Using the unnamed code with rVV10, we obtained the maximum gap near the Fermi level, outward shift of the neighbours and maximum shift of a host atom of 11 point defects in crystals that contain germanium, listed in the table below.

```
crystal      crystal structure                                                defect  max. gap near the Fermi level (eV)  mean outward shift of neighbours (Å)  max. shift of a host atom (Å)
Ge3SnSe3S                   Pm            Se vacancy (site 3 of 3), cell of 31 atoms                                0.40                                  -0.4                           0.52
GeSnSeS                     Pm   S vacancy (next to 1 Ge and 2 Sn), cell of 31 atoms                                0.44                                  -0.3                           0.35
Sc2Ge2Te5                P-3m1  Te vacancy (next to 3 Ge and 3 Sc), cell of 35 atoms                                0.46                                  -0.2                           0.61
GeSnSb4Te8                R-3m     Sb-on-Te antisite (site 1 of 4), cell of 42 atoms                                0.21                                  -0.1                           0.13
GeBi2Sb2Te7               P3m1     Sb-on-Te antisite (site 5 of 7), cell of 36 atoms                                0.30                                  -0.1                           0.13
Ge2Sb2Te5                P-3m1                   Ge-on-Sb antisite, cell of 36 atoms                                0.37                                   0.0                           0.24
AlGe2SbTe5                P3m1  Te vacancy (next to 3 Ge and 3 Sb), cell of 35 atoms                                0.27                                   0.0                           0.30
GeBiSbTe4                  R3m                          Sb vacancy, cell of 27 atoms                                0.24                                   0.0                           0.29
GeSnO4                   P-3m1                          Sn vacancy, cell of 23 atoms                                0.41                                   0.0                           0.47
ScGe2SbTe5                P3m1     Sb-on-Ge antisite (site 2 of 2), cell of 36 atoms                                0.27                                   0.1                           0.12
Ge4TeSeS2                   Pm   Ge vacancy (next to 1 S and 2 Se), cell of 31 atoms                                0.31                                   0.3                           0.64
```

As the maximum gap near the Fermi level grows, the maximum shift of a host atom tends to grow with it, though not in every case. Compare the S vacancy in GeSnSeS and the Ge vacancy in Ge4TeSeS2: the maximum gap near the Fermi level is 0.44 eV for the S vacancy in GeSnSeS and 0.31 eV for the Ge vacancy in Ge4TeSeS2, while the maximum shift of a host atom is 0.35 Å and 0.64 Å. Against the tendency, the maximum shift of a host atom of the S vacancy in GeSnSeS is smaller. The mean maximum shift of a host atom is 0.20 Å for the 6 crystals that contain antimony and 0.52 Å for the remaining ones.